# Results for point defects in crystals that contain carbon: maximum shift of a host atom, defect formation energy and outward shift of the neighbours

The table below lists the maximum shift of a host atom, defect formation energy and outward shift of the neighbours of 13 point defects in crystals that contain carbon, calculated with PET-MAD-S 1.6 in UPET.

```
crystal	crystal structure	defect	max. shift of a host atom (Å)	defect formation energy (eV)	mean outward shift of neighbours (Å)
TaNbC	P3m1	C vacancy, cell of 26 atoms	0.041	2.7	0.04
Ta3NbC4	Pmmm	C vacancy (site 2 of 3), cell of 31 atoms	0.065	0.6	0.05
Si2Ge9C	P3m1	Ge vacancy (site 7 of 9), cell of 47 atoms	0.360	2.2	-0.22
HfTiCN	R3m	Hf vacancy, cell of 27 atoms	0.104	5.5	0.08
Si9C	I-4m2	C vacancy, cell of 49 atoms	0.377	0.4	0.32
WSiC2	P3m1	W vacancy (site 2 of 3), cell of 47 atoms	0.115	2.7	0.03
Nb2AlC	P6_3/mmc	Al-on-C antisite, cell of 32 atoms	0.178	6.1	0.18
Si2Ge2SnC	P3m1	Si vacancy (next to 4 Ge), cell of 23 atoms	0.271	2.5	-0.26
ZrHf7C4N4	Fmm2	Hf vacancy (site 4 of 5), cell of 31 atoms	0.121	4.5	0.10
ZrHf2CN2	Imm2	Zr vacancy, cell of 29 atoms	0.107	3.8	0.09
TaC	zinc blende	C vacancy, cell of 31 atoms	0.150	2.1	-0.15
Si6GeC5	Pmm2	C vacancy (site 3 of 3), cell of 47 atoms	0.271	4.6	-0.09
ZrTa2C3	P-3m1	Zr vacancy, cell of 23 atoms	0.116	6.2	0.03
```

The largest outward shift of the neighbours in the table belongs to the C vacancy in Si9C (0.32 Å), the smallest to the Si vacancy in Si2Ge2SnC (-0.26 Å). For the crystals listed, the maximum shift of a host atom gives no reliable indication of the outward shift of the neighbours. The 3 crystals that contain germanium have a mean outward shift of the neighbours of -0.19 Å, compared with 0.08 Å for the remaining ones. Only neutral defects are considered, and the energies refer to exchange of atoms with the pure elements.